## Table: mean nearest-neighbour distance and effective electron mass of crystals that contain tellurium

This entry records the mean nearest-neighbour distance and effective electron mass of 11 crystals that contain tellurium. The values came from PBE+D3(BJ) calculations run in VASP.

```
crystal         structure  mean nearest-neighbour distance (Å)  electron mass (mₑ)
BiSbTeSe2             R3m                               2.9068                0.12
MoTeSe               Pmma                               2.5888                0.67
MnBi2Te4             R-3m                               2.9739                0.77
Bi2Sb6Te6Se5S          Pm                               2.9172                0.12
Mo2Te3Se             P3m1                               2.6572                0.47
WMoTe2Se2              Pm                               2.6116                0.55
Bi4Sb4Te6Se3S3         Pm                               2.9352                0.23
CuTe2I             P2_1/c                               2.5712                0.50
In6Te2Se3S             Cm                               2.6682                0.08
Bi3SbTe3S3            R3m                               2.9138                0.46
W2Mo2Te5SeS2           Pm                               2.5683                0.45
```

The mean nearest-neighbour distance ranged from 2.5683 Å for W2Mo2Te5SeS2 up to 2.9739 Å for MnBi2Te4. The mean nearest-neighbour distance and the effective electron mass did not follow each other in any clear way here. Although the mean nearest-neighbour distance was almost equal for Bi2Sb6Te6Se5S and Bi3SbTe3S3 (2.9172 Å, 2.9138 Å), the effective electron mass was 0.12 mₑ for Bi2Sb6Te6Se5S and 0.46 mₑ for Bi3SbTe3S3.